The table lists the maximum gap near the Fermi level and maximum atomic spin moment of 11 point defects in crystals that contain germanium. All values were calculated with RPBE in GPAW. A separate relaxation with PBE gave the crystal structures used here.

| crystal | crystal structure | defect | max. gap near the Fermi level (eV) | max. spin moment of an atom (μB) |
|---|---|---|---|---|
| Mg2GeSnO6 | R3 | Mg vacancy (site 1 of 2), cell of 39 atoms | 2.94 | 0.195 |
| Si3GeO8 | C2 | Si vacancy (site 2 of 2), cell of 23 atoms | 2.88 | 0.555 |
| MgZnGe2O6 | R3 | 25% Ga | 2.71 | 0.101 |
| Al2Ga2GeO8 | Cm | Al vacancy (6-fold site), cell of 25 atoms | 2.55 | 0.413 |
| TiGeO4 | Pnc2 | Al-doped, cell of 24 atoms | 2.38 | 0.128 |
| ZnGeO3 | R-3 | 25% Ga | 2.13 | 0.087 |
| RbKAl2Ge2O8 | P3 | 12.5% H | 2.07 | 0.191 |
| Si3Ge3N8 | P-6 | N vacancy (next to 3 Si), cell of 27 atoms | 2.03 | 0.103 |
| SiGeO4 | C222_1 | F-doped, cell of 24 atoms | 1.69 | 0.238 |
| Si5GeN8 | I-4 | Sb-doped, cell of 28 atoms | 1.18 | 0.155 |
| Ge3N4 | I-43d | 6.25% C | 0.89 | 0.240 |

The maximum atomic spin moment ranges from 0.087 μB for ZnGeO3 with 25% Ga to 0.555 μB for the Si vacancy in Si3GeO8. The maximum gap near the Fermi level and the maximum atomic spin moment show no clear relation in this table.